Calculated lattice parameter a, product of resistivity and mean free path, Drude plasma energy and formation energy of crystals with the Heusler structure

This table holds lattice parameter a, product of resistivity and mean free path, Drude plasma energy and formation energy of 14 crystals with the Heusler structure, all worked out by calculation in VASP 6.6.1 with PBE.

\begin{tabular}{lrrrr}
\hline
crystal & a (Å) & resistivity × mean free path (×10⁻¹⁶ Ω m²) & Drude plasma energy (eV) & formation energy (eV/atom) \\
\hline
Mn2FeSi & 5.598 & 12.07 & 3.284 & -0.28 \\
Al2CoIr & 5.894 & 16.32 & 4.239 & -0.78 \\
Al2NiMo & 6.036 & 7.08 & 5.535 & -0.22 \\
NiRh2Sn & 6.196 & 10.64 & 3.953 & -0.24 \\
Al2CuAg & 6.244 & 7.75 & 8.075 & -0.01 \\
CoAg2Ru & 6.274 & 7.82 & 5.157 & 0.73 \\
MnRh2Sn & 6.293 & 13.82 & 4.464 & -0.42 \\
LiAg2Ge & 6.432 & 12.51 & 6.247 & -0.17 \\
MgAlAg2 & 6.522 & 11.61 & 7.461 & -0.19 \\
YInCu2 & 6.656 & 14.49 & 4.856 & -0.33 \\
Sc2CuAg & 6.715 & 10.77 & 4.732 & -0.25 \\
Cd2AgAu & 6.772 & 9.82 & 8.486 & -0.13 \\
LuInAu2 & 6.934 & 10.80 & 6.656 & -0.66 \\
Y2ZnCu & 7.061 & 13.46 & 3.927 & -0.29 \\
\hline
\end{tabular}

A higher formation energy tends to go with a smaller product of resistivity and mean free path, though not in every case. Not every pair follows the tendency. LiAg2Ge has a higher formation energy than Sc2CuAg (−0.17 eV/atom and −0.25 eV/atom), but its product of resistivity and mean free path is larger (12.51 ×10⁻¹⁶ Ω m² and 10.77 ×10⁻¹⁶ Ω m²). Among the crystals, the 6 that contain silver average 0.00 eV/atom in formation energy. The others average −0.40 eV/atom. Of the crystals listed, CoAg2Ru has the highest formation energy (0.73 eV/atom). The lowest belongs to Al2CoIr (−0.78 eV/atom).